### Results for effective hole mass and band gap of crystals that contain oxygen

The table lists the effective hole mass and band gap of 9 crystals that contain oxygen, as calculated with HLE16 in VASP. The structures used here had been relaxed beforehand with HSE06.

| crystal | hole mass (mₑ) | band gap (eV) |
|---|---|---|
| BaCa3Sb2O (I4mm) | 0.378 | 1.40 |
| BaSr3Sb2O (I4mm) | 0.416 | 1.55 |
| BaSr2CaSb2O (I4mm) | 0.430 | 1.54 |
| BaO (NiAs type) | 1.171 | 3.78 |
| Li2LaAlO4 (C2/m) | 1.688 | 2.20 |
| HfO2 (Pca2_1) | 2.107 | 4.45 |
| LaAlAg2O4 (C2/m) | 2.993 | 2.20 |
| BaPb3O4 (I4mm) | 3.273 | 3.07 |
| Zn2GeSnO6 (R3) | 3.701 | 3.10 |

Where the band gap is larger, the effective hole mass is mostly larger too. Against the trend, a larger band gap is found for BaO than for LaAlAg2O4 (3.78 eV and 2.20 eV), whereas the effective hole mass of BaO is smaller: 1.171 mₑ, compared with 2.993 mₑ. A further exception is found for HfO2 and BaPb3O4: the band gap of HfO2 is larger (4.45 eV against 3.07 eV), yet its effective hole mass is smaller (2.107 mₑ against 3.273 mₑ). The mean band gap is 1.50 eV for the 3 crystals that contain antimony and 3.13 eV for all others. The smallest band gap was calculated for BaCa3Sb2O and the largest for HfO2, with values of 1.40 eV and 4.45 eV respectively.